The defect formation energy, maximum shift of a host atom and density of states near the Fermi level given here for 10 tungsten vacancies in crystals that contain nitrogen were calculated, with PBE as the method and the unnamed code as the code.

<table>
<tr><th>crystal</th><th>crystal structure</th><th>defect</th><th>defect formation energy (eV)</th><th>max. shift of a host atom (Å)</th><th>DOS within 0.4 eV of the Fermi level (states/eV per atom)</th></tr>
<tr><td>WMoN2</td><td>P3m1</td><td>W vacancy, cell of 35 atoms</td><td>1.703</td><td>0.3</td><td>0.606</td></tr>
<tr><td>W2MoN3</td><td>P3m1</td><td>W vacancy (site 1 of 4), cell of 47 atoms</td><td>1.215</td><td>0.2</td><td>0.620</td></tr>
<tr><td>RuWN2</td><td>P3m1</td><td>W vacancy (site 1 of 2), cell of 31 atoms</td><td>-0.508</td><td>0.5</td><td>0.565</td></tr>
<tr><td>WMo3N4</td><td>P-3m1</td><td>W vacancy, cell of 31 atoms</td><td>-0.823</td><td>0.1</td><td>0.396</td></tr>
<tr><td>Hf2Nb3WN6</td><td>P3m1</td><td>W vacancy, cell of 47 atoms</td><td>-0.920</td><td>0.1</td><td>0.315</td></tr>
<tr><td>HfW5N6</td><td>P-31m</td><td>W vacancy (site 3 of 3), cell of 35 atoms</td><td>-1.171</td><td>0.1</td><td>0.359</td></tr>
<tr><td>TaW2Mo2N5</td><td>P3m1</td><td>W vacancy (site 1 of 2), cell of 39 atoms</td><td>-1.671</td><td>0.2</td><td>0.401</td></tr>
<tr><td>VW2N3</td><td>Amm2</td><td>W vacancy (site 1 of 2), cell of 29 atoms</td><td>-2.305</td><td>0.1</td><td>0.338</td></tr>
<tr><td>W6MoN7</td><td>Cm</td><td>W vacancy (site 3 of 6), cell of 41 atoms</td><td>-3.016</td><td>0.1</td><td>0.441</td></tr>
<tr><td>WN</td><td>WC type</td><td>W vacancy, cell of 35 atoms</td><td>-3.081</td><td>0.2</td><td>0.436</td></tr>
</table>

In most cases, the crystal with the larger maximum shift of a host atom also has the higher density of states near the Fermi level. An example that does not fit is the W vacancy in RuWN2, whose maximum shift of a host atom (0.5 Å) is larger than that of the W vacancy in W2MoN3 (0.2 Å), although its density of states near the Fermi level (0.565 states/eV per atom) is lower than that of the W vacancy in W2MoN3 (0.620 states/eV per atom).

A further exception is the W vacancy in TaW2Mo2N5 compared with the W vacancy in W6MoN7. The maximum shift of a host atom of the W vacancy in TaW2Mo2N5 is larger (0.2 Å versus 0.1 Å), while its density of states near the Fermi level is lower (0.401 states/eV per atom versus 0.441 states/eV per atom). Of all entries, the W vacancy in W2MoN3 has the highest density of states near the Fermi level (0.620 states/eV per atom), while the W vacancy in Hf2Nb3WN6 has the lowest (0.315 states/eV per atom). The defect energies are given for neutral defects, with atoms exchanged with the pure elements.